The unnamed code was used to calculate the effective electron mass and density of 13 crystals of space group P-3m1 that contain sulfur with r2SCAN+D3(BJ), and the results were entered in the table.

```
crystal      electron mass (mₑ)  density (g/cm³)
PtSn3S8                     1.3             5.12
V2Pd3S8                     0.9             3.91
ZrHfS4                      0.8             4.88
ZrHf4Ti3S16                 0.8             4.76
Zr3Hf4TiS16                 0.7             4.84
HfSnS4                      0.6             5.19
ZrPt3S8                     0.6             6.47
WSeS                        0.5             8.49
Sn2SeS3                     0.5             4.78
Pt3SnS8                     0.4             6.72
Si2SeS3                     0.4             3.37
ScGaAu2S4                   0.4             6.30
AlInCu2S4                   0.3             4.08
```

Between the effective electron mass and the density, the table revealed no consistent tendency. Of the crystals listed, PtSn3S8 had the largest effective electron mass, 1.3 mₑ, and AlInCu2S4 had the smallest effective electron mass, 0.3 mₑ.